The numbers below are calculated, not measured. They give minimum direct gaps for 15 crystals of space group R3, from PBE0 runs in VASP. I didn't relax the structures with the method used here. They had been relaxed with PBE beforehand. The mean atomic mass column comes straight from the formula, not from the calculations.

```
crystal,minimum direct gap (eV),mean atomic mass (u)
LuIn3O6,4.1,61.5
TaNbAg2O6,4.2,58.6
KNaBi2O6,3.1,57.6
ScIn3O6,4.3,48.5
LiNbAgSbO6,3.8,42.5
LiTi2SbS6,1.9,41.7
Li2TaNbO6,5.7,38.4
KNaNb2O6,6.2,34.4
NaLiNbSbO6,5.1,34.1
Sc2AlInO6,6.0,32.8
ScAl5N6,5.9,22.0
Na3TaH6O7,7.0,21.6
Al5BN6,6.4,19.1
Na3NbH6O7,7.1,16.5
Na3VH6O7,6.3,14.0
```

There is a rough inverse trend. A larger minimum direct gap mostly comes with a lower mean atomic mass. It doesn't hold for every pair. TaNbAg2O6 has a minimum direct gap of 4.2 eV and LiTi2SbS6 one of 1.9 eV. Still, the mean atomic mass of TaNbAg2O6 (58.6 u) is higher than that of LiTi2SbS6 (41.7 u).